Below are 15 crystals of space group P3m1. We calculated their mean nearest-neighbour distance and formation energy with PBE, using the unnamed plane-wave code. The column with mean atomic mass is not a result of the calculations. It follows directly from the formula.

```
crystal     mean nearest-neighbour distance (Å)  mean atomic mass (u)  formation energy (eV/atom)
YZr2Ti                                   3.0802                    80                        0.13
Sn3C                                     2.3815                    92                        0.54
AlGaBAs3                                 2.2855                    55                       -0.09
In2Au6PdBi                               2.8004                   173                       -0.07
Cu3SeS2                                  2.2794                    56                       -0.17
LaLuY2O6                                 2.3113                    59                       -3.43
ZrWN2                                    2.2249                    76                       -0.72
ZrCrMoN3                                 2.1346                    47                       -0.70
RuWN2                                    2.0745                    78                        0.19
In2CoAu6Pd                               2.7069                   158                        0.04
ZrSiSnC                                  2.2980                    63                        0.54
Al7BN8                                   1.8003                    19                       -1.24
Sn3Te2S                                  3.0671                   107                       -0.31
In6Sb2As3P                               2.8618                    99                       -0.02
AlNi2Cu                                  2.4520                    52                       -0.34
```

Al7BN8 has the smallest mean nearest-neighbour distance of all entries. YZr2Ti has the largest mean nearest-neighbour distance. Crystals with a higher mean atomic mass tend to have a larger mean nearest-neighbour distance as well. Take RuWN2 and AlNi2Cu. The mean atomic mass of RuWN2 is higher (78 u vs. 52 u), but its mean nearest-neighbour distance is smaller (2.0745 Å vs. 2.4520 Å). This goes against the trend. There is a further exception. In2CoAu6Pd has a higher mean atomic mass than YZr2Ti, 158 u against 80 u. Its mean nearest-neighbour distance, however, is smaller. The values are 2.7069 Å for In2CoAu6Pd and 3.0802 Å for YZr2Ti.